This table brings together 7 point defects in crystals that contain oxygen and their density of states near the Fermi level and change in volume per atom. The numbers come from optB88-vdW calculations run in SIESTA.

| crystal | crystal structure | defect | DOS within 0.4 eV of the Fermi level (states/eV per atom) | change in volume (%) |
|---|---|---|---|---|
| LiCoO2 | P4/mmm | 12.5% F | 0.740 | 2.19 |
| PtRhO4 | Cmmm | Bi-doped, cell of 24 atoms | 0.550 | 5.70 |
| Sr2VReO6 | Fm-3m | 16.7% N | 0.366 | −0.27 |
| Ba2TiNbO6 | P4/mmm | 8.33% Cl | 0.273 | 5.93 |
| CaTa2PbO6 | I-42m | 16.7% N | 0.236 | −0.65 |
| Sr2CuBr2O2 | I4/mmm | S-doped, cell of 35 atoms | 0.192 | −1.38 |
| Mg2ZnHgO4 | Pmmm | 25% Sb, +1% biaxial strain in the (100) plane | 0.135 | 5.81 |

The density of states near the Fermi level ranges from 0.135 states/eV per atom for Mg2ZnHgO4 with 25% Sb up to 0.740 states/eV per atom for LiCoO2 with 12.5% F. The change in volume per atom does not follow the density of states near the Fermi level in any obvious way across this set of crystals.